# Crystals of space group P4/mmm, calculated maximum atomic spin moment and density of states near the Fermi level

The following maximum atomic spin moment and density of states near the Fermi level of 7 crystals of space group P4/mmm come from calculations I ran in FLEUR with PBEsol. All structures used here had first been relaxed with LDA. Unlike the other columns, the mean atomic mass is fixed by the formula.

| crystal | max. spin moment of an atom (μB) | DOS within 0.2 eV of the Fermi level (states/eV per atom) | mean atomic mass (u) |
|---|---|---|---|
| MnAl2Ni | 2.0 | 0.44 | 41.90 |
| MnNiAg2 | 3.7 | 0.55 | 82.34 |
| Mn6ZnAuN2 | 2.8 | 0.75 | 62.00 |
| Mn6ZnAgN2 | 2.7 | 0.81 | 53.09 |
| FeCo2Ni | 2.5 | 0.97 | 58.10 |
| Mn6ZnCuN2 | 1.3 | 0.97 | 48.66 |
| Fe2CoNi | 2.0 | 1.41 | 57.33 |

Of all entries, MnNiAg2 shows the largest maximum atomic spin moment (3.7 μB) and Mn6ZnCuN2 the smallest (1.3 μB). Crystals with a higher mean atomic mass mostly have a larger maximum atomic spin moment as well. FeCo2Ni and Mn6ZnAgN2 go against this: FeCo2Ni has the higher mean atomic mass of the two (58.10 u against 53.09 u), yet its maximum atomic spin moment is smaller (2.5 μB against 2.7 μB). The series Mn6ZnCuN2 1.3 μB, Mn6ZnAgN2 2.7 μB, Mn6ZnAuN2 2.8 μB changes only one element, down the group, and the maximum atomic spin moment increases each time.

These results say nothing about whether each crystal can actually be made. Some of them exist only on paper.